**Calculated density, volume per atom and net spin moment per atom of crystals that contain manganese**

Calculations with PBE, performed in VASP, provide the density, volume per atom and net spin moment per atom of the 10 crystals that contain manganese gathered in the following table.

| crystal | structure | density (g/cm³) | volume per atom (Å³) | net moment per atom (μB) |
|---|---|---|---|---|
| MnIn4Au | I422 | 8.876 | 22.176 | 0.56 |
| MnZn3 | R-3m | 7.259 | 14.360 | 0.71 |
| NdMn6Si5Ge | P6mm | 6.465 | 13.571 | 1.02 |
| MnFeNiPd | Pmmm | 8.718 | 13.138 | 1.86 |
| MnNiP2 | P-3m1 | 5.742 | 12.695 | 0.45 |
| Mn3Al | I4/mmm | 6.343 | 12.552 | 0.41 |
| La2VMnO6 | R-3 | 6.415 | 12.416 | 0.60 |
| MnSnN2 | C2/m | 7.033 | 11.903 | 0.00 |
| V3MnAg2O8 | R3m | 5.513 | 11.866 | 0.57 |
| MnNiC2O6 | R-3 | 3.939 | 9.850 | 0.30 |

Among these crystals, MnIn4Au has the largest volume per atom, at 22.176 Å³, while MnNiC2O6 has the smallest, at 9.850 Å³. On the whole, the density is higher where the volume per atom is larger, although the trend is not strict. Among the departures from this tendency is MnNiP2. Its volume per atom of 12.695 Å³ exceeds the 11.903 Å³ of MnSnN2, whereas its density (5.742 g/cm³) is lower than the 7.033 g/cm³ found for MnSnN2. The relation behind these comparisons is simple. Density is the mean atomic mass, in u, divided by the volume per atom, in Å³, and the factor 1.6605 converts the result to g/cm³. The mean volume per atom is 11.377 Å³ among the 3 crystals that contain oxygen and 14.342 Å³ among the remaining ones.